## A table of density and volume per atom for crystals that contain indium

I calculated the density and volume per atom of 9 crystals that contain indium with PW91. The program used was GPAW. The results are collected in the table. The mean atomic mass is not a calculated result. It follows directly from the chemical formula.

```
crystal           density (g/cm³)  volume per atom (Å³)  mean atomic mass (u)
TaIn (CsCl type)            12.53                19.596                 147.9
InN (rock salt)              8.26                12.950                  64.4
In3As2N (Imm2)               5.84                24.086                  84.7
InCuTe2 (I-42d)              5.80                31.030                 108.4
InBAsP (Pmm2)                4.97                19.334                  57.9
GaInAsP (Pmm2)               4.82                25.034                  72.6
CuInS2 (I-42d)               4.62                21.812                  60.6
InF3 (R-3c)                  4.44                16.047                  43.0
Li3In (Fm-3m)                3.07                18.367                  33.9
```

- Most crystals with a higher mean atomic mass also show a higher density. This does not have to hold for every pair.
- One exception can be seen when InCuTe2 is compared with InN. InCuTe2 has the higher mean atomic mass, 108.4 u against 64.4 u. But its density is lower, 5.80 g/cm³ against 8.26 g/cm³.
- InCuTe2 is less dense than InN. This happens although the atoms of InCuTe2 are heavier. Its volume per atom of 31.030 Å³ is larger than the 12.950 Å³ of InN. That volume difference is the whole explanation.
- The table spans values of the density from 3.07 g/cm³ to 12.53 g/cm³. The top value is found for TaIn. The bottom value is found for Li3In.